Table of band gap and effective electron mass for crystals that contain oxygen

Here 18 crystals that contain oxygen are listed with band gap and effective electron mass. These values were calculated in SIESTA 5.4.2 with BLYP. The structures used here come from an earlier relaxation with PBEsol. The mean atomic mass is taken from the formula, not from the calculations.

| crystal | band gap (eV) | mean atomic mass (u) | electron mass (mₑ) |
|---|---|---|---|
| HfWN2O2 (C2/m) | 1.119 | 70 | 0.68 |
| HfSn3O8 (Pmmm) | 1.426 | 55 | 0.25 |
| BaSr2Ti3O9 (Cmmm) | 1.848 | 40 | 0.57 |
| KLaTi2O6 (Amm2) | 1.896 | 37 | 0.62 |
| La2AlBiO6 (I4/m) | 1.964 | 61 | 1.00 |
| Na2TaNbO6 (Pm) | 2.027 | 42 | 0.47 |
| BaHfAl2O6 (P4/mmm) | 2.131 | 47 | 0.56 |
| Al2GaInO6 (P-6m2) | 2.153 | 33 | 0.28 |
| B6O (R-3m) | 2.258 | 12 | 0.36 |
| Si2GeSnO8 (Imm2) | 2.541 | 31 | 0.33 |
| ZrTiO4 (P2/c) | 2.803 | 34 | 0.69 |
| ScInO3 (R3c) | 2.990 | 42 | 0.42 |
| Si3SnO8 (Pmmm) | 3.029 | 28 | 0.39 |
| SrCa3Nb2O9 (P-3m1) | 3.043 | 36 | 0.79 |
| Li3La2YO6 (C2/m) | 3.410 | 40 | 0.55 |
| Al3InO6 (Cm) | 3.429 | 29 | 0.34 |
| Mg2GeO4 (P-3m1) | 3.583 | 26 | 0.38 |
| MgGeO3 (R-3) | 3.886 | 29 | 0.34 |

At 3.886 eV, MgGeO3 has the largest band gap in the table. At the other end stands HfWN2O2, with 1.119 eV. A higher mean atomic mass mostly goes with a smaller band gap. This is a tendency, not a strict rule.

Compare Li3La2YO6 with B6O. The mean atomic mass of Li3La2YO6 is higher: 40 u against 12 u. The band gap of Li3La2YO6 is larger: 3.410 eV against 2.258 eV. ScInO3 and Al2GaInO6 likewise run against the tendency. The mean atomic mass of ScInO3, 42 u, is higher than that of Al2GaInO6, 33 u. The band gap of ScInO3, 2.990 eV, is still larger than that of Al2GaInO6, 2.153 eV. Averaged over the 3 crystals that contain hafnium, the band gap is 1.559 eV. Averaged over the others, it is 2.724 eV.